**Table of net spin moment per atom and volume per atom for elemental crystals**

For this exercise we computed the net spin moment per atom and volume per atom of 7 elemental crystals with r2SCAN+rVV10, using the unnamed plane-wave code, and collected the results in the following table.

| crystal | structure | net moment per atom (μB) | volume per atom (Å³) |
|---|---|---|---|
| Fe | bcc | 2.60 | 11.59 |
| Co | bcc | 1.91 | 10.85 |
| Co | fcc | 1.82 | 10.71 |
| Ti | bcc | 1.42 | 17.72 |
| Ni | fcc | 0.74 | 10.41 |
| Ni | hcp | 0.68 | 10.41 |
| Ni | bcc | 0.62 | 10.46 |

There is a general tendency in the table for the volume per atom to increase as the net spin moment per atom increases. Not every pair follows the trend. Compare Co (bcc) and Ti: the net spin moment per atom is 1.91 μB for Co (bcc) and 1.42 μB for Ti, while the volume per atom is 10.85 Å³ and 17.72 Å³, so here the volume per atom is smaller for the crystal whose net spin moment per atom is larger.